**Crystals of space group P4/nmm: calculated density and mean nearest-neighbour distance**

For 10 crystals of space group P4/nmm, the table reports density and mean nearest-neighbour distance as obtained from calculations with LDA. These calculations were carried out in SIESTA 5.4.2. The mean atomic mass is not a calculated result. It follows directly from the chemical formula.

```
crystal   mean atomic mass (u)  density (g/cm³)  mean nearest-neighbour distance (Å)
LiZnN                       29              4.9                               2.1180
CaClF                       32              3.3                               2.4962
KMgAs                       46              3.0                               2.9153
BaSrF4                      50              5.0                               2.5125
CoNi                        59              9.8                               2.4105
Sb2PClO                     65              5.4                               2.5592
Sb2PBrO                     74              5.8                               2.5812
ZrTiAg                      82              7.6                               2.7997
Sb2PIO                      83              5.6                               2.5963
SnPbTeSe                   133              7.5                               3.0088
```

In most cases, a higher mean atomic mass goes with a larger mean nearest-neighbour distance. A counterexample is found in Sb2PClO and KMgAs. With 65 u against 46 u, Sb2PClO has the higher mean atomic mass. With 2.5592 Å against 2.9153 Å, its mean nearest-neighbour distance is still smaller than that of KMgAs.

Across the table, the mean nearest-neighbour distance is largest for SnPbTeSe and smallest for LiZnN. The two values are 3.0088 Å and 2.1180 Å. A single element is replaced by the next one down its group in the series Sb2PClO 2.5592 Å, Sb2PBrO 2.5812 Å, Sb2PIO 2.5963 Å. Each replacement raises the mean nearest-neighbour distance.